Computed density of states near the Fermi level and Fermi velocity for crystals of space group P-3m1

Listed below are 7 crystals of space group P-3m1 together with their density of states near the Fermi level and Fermi velocity. These values were obtained from calculations with LDA performed in Elk 10.4.9. The calculations used structures that had previously been relaxed with PBEsol. Values of the mean atomic mass were taken from the chemical formula and did not come from the calculations.

| crystal | mean atomic mass (u) | DOS within 0.2 eV of the Fermi level (states/eV per atom) | mean Fermi velocity (×10⁵ m/s) |
|---|---|---|---|
| CuAuSn2 | 124.48 | 0.324 | 11.289 |
| TaMoN2 | 76.23 | 0.392 | 6.185 |
| HfTaC2 | 95.87 | 0.295 | 5.977 |
| VMoN2 | 43.73 | 0.464 | 4.963 |
| CrMoN2 | 43.99 | 0.649 | 4.512 |
| TaNbC2 | 74.47 | 0.451 | 4.329 |
| TaMoC2 | 75.23 | 0.561 | 3.942 |

In most cases, a higher Fermi velocity was accompanied by a lower density of states near the Fermi level. This did not hold for CuAuSn2 and HfTaC2. The Fermi velocity of CuAuSn2, 11.289 ×10⁵ m/s, exceeded that of HfTaC2, 5.977 ×10⁵ m/s, but the density of states near the Fermi level of CuAuSn2 was higher, at 0.324 states/eV per atom against 0.295 states/eV per atom. Among these crystals, TaMoC2 had the lowest Fermi velocity (3.942 ×10⁵ m/s) and CuAuSn2 the highest (11.289 ×10⁵ m/s). Averaged over the 4 crystals that contain molybdenum, the Fermi velocity was 4.901 ×10⁵ m/s, compared with 7.198 ×10⁵ m/s for the remaining crystals.